For 8 crystals of two elements, the density of states near the Fermi level and maximum zone-centre phonon frequency without LO shift were calculated with revTPSS in VASP 6.6.1. The results are given in the following table.

| crystal | DOS within 0.2 eV of the Fermi level (states/eV per atom) | max. phonon at Γ, no LO shift (cm⁻¹) |
|---|---|---|
| NiSi2 (fluorite) | 0.30 | 340.0 |
| CoPt (CsCl type) | 1.35 | 222.7 |
| LuTe (rock salt) | 0.54 | 153.4 |
| NbMo2 (I4/mmm) | 0.47 | 268.8 |
| TiC (rock salt) | 0.15 | 554.5 |
| LuS (rock salt) | 0.41 | 291.8 |
| RuSi2 (fluorite) | 0.72 | 275.7 |
| PdPt (P4/mmm) | 1.75 | 220.8 |

As a rule, though not without exceptions, the crystals with the higher maximum zone-centre phonon frequency without LO shift are those with the lower density of states near the Fermi level. This does not hold for CoPt and LuTe. The maximum zone-centre phonon frequency without LO shift is 222.7 cm⁻¹ for CoPt and 153.4 cm⁻¹ for LuTe, whereas the density of states near the Fermi level is 1.35 states/eV per atom for CoPt and 0.54 states/eV per atom for LuTe, so that the density of states near the Fermi level of CoPt is higher.